### Crystals of space group Immm: calculated lattice parameter b, mean nearest-neighbour distance, formation energy and density

This table gives the lattice parameter b, mean nearest-neighbour distance, formation energy and density of 7 crystals of space group Immm. Every value was computed with SOGGA using VASP 6.6.1.

<table>
<tr><th>crystal</th><th>b (Å)</th><th>mean nearest-neighbour distance (Å)</th><th>formation energy (eV/atom)</th><th>density (g/cm³)</th></tr>
<tr><td>Hf3BN2</td><td>4.56</td><td>2.28</td><td>-1.58</td><td>13.264</td></tr>
<tr><td>Hf3GaN2</td><td>5.00</td><td>2.24</td><td>-1.16</td><td>12.646</td></tr>
<tr><td>Hf3AlN2</td><td>5.18</td><td>2.23</td><td>-0.97</td><td>11.356</td></tr>
<tr><td>W3SiO8</td><td>6.29</td><td>1.86</td><td>-2.05</td><td>9.694</td></tr>
<tr><td>Hf3SiO8</td><td>6.55</td><td>1.91</td><td>-3.27</td><td>8.604</td></tr>
<tr><td>WSi3O8</td><td>5.97</td><td>1.80</td><td>-2.38</td><td>6.279</td></tr>
<tr><td>HfSi3O8</td><td>6.03</td><td>1.81</td><td>-2.84</td><td>6.008</td></tr>
</table>

Values of density range from 6.008 g/cm³ for HfSi3O8 up to 13.264 g/cm³ for Hf3BN2. In general, a larger mean nearest-neighbour distance goes with a higher density in this table. Hf3SiO8 and W3SiO8 run against this tendency: Hf3SiO8 has the larger mean nearest-neighbour distance of the two (1.91 Å against 1.86 Å), yet its density is lower (8.604 g/cm³ against 9.694 g/cm³). Splitting the table, the 4 crystals that contain oxygen average 7.646 g/cm³ in density, while the others average 12.422 g/cm³.